Here we collect 9 crystals of three elements and their band gap and effective electron mass. Every value was calculated with PBE+D3(BJ), using Quantum ESPRESSO 7.5.

```json
[
  {"crystal": "HgPbSe2 (R3m)", "band gap (eV)": 0.6, "electron mass (mₑ)": 0.95},
  {"crystal": "MgCdS10 (C2/m)", "band gap (eV)": 0.7, "electron mass (mₑ)": 0.69},
  {"crystal": "SnPb3I8 (P2/m)", "band gap (eV)": 2.0, "electron mass (mₑ)": 0.34},
  {"crystal": "Zn2SO4 (P2/c)", "band gap (eV)": 2.5, "electron mass (mₑ)": 0.40},
  {"crystal": "SiPbCl6 (P312)", "band gap (eV)": 3.4, "electron mass (mₑ)": 1.32},
  {"crystal": "SiPbCl6 (C2)", "band gap (eV)": 3.4, "electron mass (mₑ)": 1.65},
  {"crystal": "CaCdCl4 (C2/m)", "band gap (eV)": 3.8, "electron mass (mₑ)": 0.49},
  {"crystal": "Si3GeO8 (Cmmm)", "band gap (eV)": 3.8, "electron mass (mₑ)": 0.42},
  {"crystal": "Ca2BrCl3 (P3m1)", "band gap (eV)": 4.9, "electron mass (mₑ)": 1.01}
]
```

Of all crystals in the table, SiPbCl6 (C2) has the largest effective electron mass (1.65 mₑ) and SnPb3I8 the smallest effective electron mass (0.34 mₑ). The effective electron mass and the band gap show no obvious trend against each other in this set.